We begin with a table of 6 crystals that contain tungsten. It shows the effective hole mass and band gap of each crystal, calculated in Quantum ESPRESSO with LDA. The geometry of each crystal was fixed in advance by a relaxation with PBE+D3(BJ).

| crystal | structure | hole mass (mₑ) | band gap (eV) |
|---|---|---|---|
| WSeS | R3m | 0.7 | 0.8 |
| W2TeS3 | Pmc2_1 | 0.8 | 0.7 |
| W3MoSe2S6 | P3m1 | 0.7 | 0.7 |
| WMoSeS3 | Cm | 0.7 | 0.7 |
| W2Mo2TeSe7 | P3m1 | 1.2 | 0.5 |
| W2Te3Se | P-6m2 | 0.6 | 0.4 |

The effective hole mass ranges from 0.6 mₑ for W2Te3Se to 1.2 mₑ for W2Mo2TeSe7. We find no clear connection between effective hole mass and band gap among these crystals. A word of caution is in order. Calculations like these do not reveal whether all of these crystals can be made, and some are known only on paper.